The table below lists the ionisation energy and minimum direct gap of 15 films with (11-20) faces, calculated with PBE0@PBE in GPAW. The structures used here come from an earlier relaxation with r2SCAN, not with the method used for these values.

| crystal | crystal structure | film | ionisation energy (eV) | minimum direct gap (eV) |
|---|---|---|---|---|
| KNO3(11-20) | R3m | 8.3 Å | 7.946 | 6.1 |
| K4HgP2(11-20) | R-3m | 11.2 Å | 3.520 | 1.9 |
| MgCdSeS(11-20) | P3m1 | 10.4 Å | 6.879 | 3.5 |
| GaInP2(11-20) | R3m | 8.0 Å | 6.048 | 2.9 |
| ZrSiC2(11-20) | R3m | 9.9 Å | 4.336 | 2.3 |
| RbBrO3(11-20) | R3m | 9.2 Å | 8.121 | 6.6 |
| Zn2CdSe3(11-20) | P3m1 | 4.1 Å | 6.867 | 3.9 |
| Mg3Se2S(11-20) | P3m1 | 8.3 Å | 7.286 | 4.6 |
| CdTe(11-20) | wurtzite | 9.2 Å | 6.241 | 3.0 |
| Cd2TeSe(11-20) | P3m1 | 8.9 Å | 6.435 | 2.9 |
| In2AsP(11-20) | P3m1 | 8.4 Å | 5.931 | 2.5 |
| Al2SbAs(11-20) | R3m | 10.5 Å | 5.669 | 2.3 |
| Cs2O(11-20) | R-3m | 6.2 Å | 3.786 | 2.8 |
| CaCd2P2(11-20) | P-3m1 | 8.6 Å | 5.017 | 2.0 |
| MgTe(11-20) | wurtzite | 11.4 Å | 6.709 | 4.1 |

There is a general tendency for the ionisation energy and the minimum direct gap to rise together, though not in every case. This does not hold for Al2SbAs(11-20) and Cs2O(11-20). Although Al2SbAs(11-20) has a higher ionisation energy, 5.669 eV against 3.786 eV, its minimum direct gap of 2.3 eV is smaller than the 2.8 eV of Cs2O(11-20).